Below are 13 films with (001) faces. For each, minimum direct gap, ionisation energy and surface energy were computed with PBEsol in CP2K 2026.2.

```
crystal        crystal structure    film  minimum direct gap (eV)  ionisation energy (eV)  surface energy (J/m²)
ZrNF(001)                 P2_1/c   5.3 Å                    1.635                   3.027                  2.123
Ba2HfO4(001)              I4/mmm  13.3 Å                    3.328                   3.748                  0.552
ScAlN2(001)             I4_1/amd   8.4 Å                    1.201                   3.858                  1.549
Sr2TiO4(001)              I4/mmm  12.5 Å                    2.113                   4.078                  0.721
PbTe(001)              rock salt  16.4 Å                    0.631                   4.287                  0.264
RuTe2(001)                  Pa-3   6.4 Å                    0.251                   4.881                  0.969
TaCuS3(001)                 Pnma   5.8 Å                    0.316                   5.519                  0.249
LaTaO4(001)               P2_1/c  11.5 Å                    3.971                   5.664                  0.987
SnO2(001)                 rutile   4.8 Å                    0.479                   6.116                  2.098
ScInO3(001)                 C2/m  13.1 Å                    2.770                   6.581                  0.828
NaF(001)               rock salt   7.0 Å                    5.705                   6.717                  0.321
NaLiV2O6(001)               C2/c   8.0 Å                    3.081                   7.489                  0.353
SiO2(001)               P4_32_12   8.8 Å                    3.550                   8.082                  2.072
```

Surface energy and ionisation energy show no clear relation in this table.